This entry covers 6 crystals of space group C2/m. Their band gap and maximum atomic spin moment were calculated with r2SCAN, using VASP. The column of mean atomic mass comes from the formula, not from the calculations.

```
crystal	mean atomic mass (u)	band gap (eV)	max. spin moment of an atom (μB)
HfTi2TaO8	48.6	0.0	0.43
Mg4NiO5	23.6	3.0	1.64
FeGe	64.2	0.0	2.53
CoH4Cl2O2	18.4	1.5	2.66
CrAgO2	48.0	1.8	2.83
FeCo2Se4	69.9	0.0	3.08
```

The mean atomic mass tends to fall as the band gap rises. Some crystals do not follow this. Mg4NiO5 has a larger band gap than CoH4Cl2O2, at 3.0 eV against 1.5 eV. Yet its mean atomic mass is higher, at 23.6 u against 18.4 u.